The table below listed the maximum zone-centre phonon frequency without LO shift and Poisson's ratio of 14 crystals of space group P-4m2, all calculated with PBE+D3(BJ) in CP2K 2026.2.

```
crystal  max. phonon at Γ, no LO shift (cm⁻¹)  Poisson's ratio
CdHgTeS                                 245.5            0.402
CdHgS2                                  276.9            0.383
Cd6SeS5                                 290.4            0.378
In2PN                                   431.4            0.326
AlInP2                                  418.9            0.282
InAlSb2                                 312.1            0.280
AlInAs2                                 350.7            0.280
Al2PN                                   538.0            0.277
Al2SbAs                                 359.5            0.267
Al4As3P                                 436.2            0.261
GeSn2C                                  458.6            0.257
GaAlN2                                  690.3            0.253
B2SbAs                                  674.6            0.153
B2PN                                    925.5            0.131
```

The maximum zone-centre phonon frequency without LO shift was highest for B2PN and lowest for CdHgTeS, with values of 925.5 cm⁻¹ and 245.5 cm⁻¹. Crystals with a higher maximum zone-centre phonon frequency without LO shift mostly had a lower Poisson's ratio, though the tendency was not strict. Comparing In2PN with InAlSb2 gave a counterexample. The maximum zone-centre phonon frequency without LO shift of In2PN, 431.4 cm⁻¹, was higher than that of InAlSb2, 312.1 cm⁻¹, whereas its Poisson's ratio, 0.326, was higher than the 0.280 found for InAlSb2. Taking only the 4 crystals that contain nitrogen, we obtained a mean maximum zone-centre phonon frequency without LO shift of 646.3 cm⁻¹, compared with 382.3 cm⁻¹ for all others.